Here are 9 crystals of space group P3m1. Their mean nearest-neighbour distance and density of states near the Fermi level were calculated with PBEsol in GPAW.

```
crystal     mean nearest-neighbour distance (Å)  DOS within 0.2 eV of the Fermi level (states/eV per atom)
AlGa2SbN2                                  2.06                                                      0.231
GeSn4C3                                    2.24                                                      0.258
SrAl2GaAs                                  2.67                                                      0.270
ZnHgSeO                                    2.23                                                      0.318
In4Ag3Au                                   2.87                                                      0.323
Hf3Al2MoN2                                 2.35                                                      0.335
Ta2NbSiC4                                  2.00                                                      0.367
TaNbWC3                                    2.19                                                      0.394
TaSnPbC                                    2.43                                                      0.642
```

The mean nearest-neighbour distance says little about the density of states near the Fermi level here. At 2.87 Å, the mean nearest-neighbour distance of In4Ag3Au is the largest here. The mean nearest-neighbour distance of Ta2NbSiC4, 2.00 Å, is the smallest.

Whether every crystal here can actually be made is not something these calculations tell you. Some are purely hypothetical.